The table that follows gathers 7 crystals of space group P3m1 together with their elastic constant C44 and Young's modulus. The values are not measured but calculated, with SevenNet-0+D3(BJ) as implemented in SevenNet. Unlike the other columns, the mean atomic mass requires no calculation of the kind described here, since it is fixed by the formula.

| crystal | C44 (GPa) | mean atomic mass (u) | Young's modulus (GPa) |
|---|---|---|---|
| Y3ScAl4In4N12 | 87 | 43.6 | 193.1 |
| LaNdO3 | 57 | 66.2 | 96.1 |
| BaInAs | 16 | 109.0 | 22.8 |
| MgZnCd2S4 | 16 | 55.3 | 50.1 |
| ZrSeS | 12 | 67.4 | 56.4 |
| Al4Te2SeS | 9 | 59.3 | 35.6 |
| Al4Se3S | 5 | 47.1 | 32.4 |

The highest Young's modulus in the table belongs to Y3ScAl4In4N12 and the lowest to BaInAs. Looking down the table, I see that the crystals with a higher Young's modulus mostly show a higher elastic constant C44 too.

A counterexample: Al4Te2SeS (Young's modulus 35.6 GPa, elastic constant C44 9 GPa) and BaInAs (Young's modulus 22.8 GPa, elastic constant C44 16 GPa). The Young's modulus of Al4Te2SeS is higher, yet its elastic constant C44 is lower. I have separated the 4 crystals that contain sulfur from the rest. Their mean Young's modulus is 43.6 GPa, against 104.0 GPa for the others.